### Change in volume per atom and maximum gap near the Fermi level of point defects in crystals that contain oxygen

Tabulated are calculated change in volume per atom and maximum gap near the Fermi level (PBE, GPAW) for 7 point defects in crystals that contain oxygen.

```
crystal,crystal structure,defect,change in volume (%),max. gap near the Fermi level (eV)
Na2TaNbO6,C2,16.7% Hg,4.45,2.0
BaSrTi2O6,Amm2,8.33% N,2.96,1.0
SiGeO4,C2,"F-doped, cell of 36 atoms",2.79,3.7
MgSiO3,Imm2,25% Al,2.69,4.4
Si3GeO8,Cmmm,6.25% N,0.75,2.1
WMoO6,P4mm,"F-doped, cell of 32 atoms",0.09,0.3
BaZrO3,cubic perovskite,25% Nb,-1.79,2.8
```

Here the change in volume per atom does not follow the maximum gap near the Fermi level in any evident way. MgSiO3 with 25% Al has the largest maximum gap near the Fermi level (4.4 eV), F-doped WMoO6 the smallest (0.3 eV).